## Computed Poisson's ratio, Drude plasma energy, Debye temperature and volume per atom of crystals of four elements

Using PBEsol within the unnamed code, we calculated the Poisson's ratio, Drude plasma energy, Debye temperature and volume per atom of 6 crystals of four elements. The results are collected in the table.

| crystal | Poisson's ratio | Drude plasma energy (eV) | elastic Debye temperature (K) | volume per atom (Å³) |
|---|---|---|---|---|
| Ti2VCN2 (P3m1) | 0.221 | 5.2 | 956 | 9.147 |
| Ta2VCN2 (Amm2) | 0.264 | 3.5 | 581 | 10.897 |
| ZrTaCN (P4/mmm) | 0.232 | 7.7 | 619 | 11.427 |
| Ta2V2CN (P3m1) | 0.280 | 4.2 | 494 | 12.007 |
| TaVRuW (F-43m) | 0.324 | 3.3 | 373 | 14.801 |
| ZrHfAsC (P3m1) | 0.369 | 3.6 | 304 | 15.788 |

A larger volume per atom is, for the most part, accompanied by a higher Poisson's ratio. One departure from the trend concerns ZrTaCN and Ta2VCN2: the volume per atom of ZrTaCN is larger (11.427 Å³ versus 10.897 Å³), yet its Poisson's ratio (0.232) is lower than that of Ta2VCN2 (0.264). The largest volume per atom in the table, 15.788 Å³, belongs to ZrHfAsC, and the smallest, 9.147 Å³, to Ti2VCN2.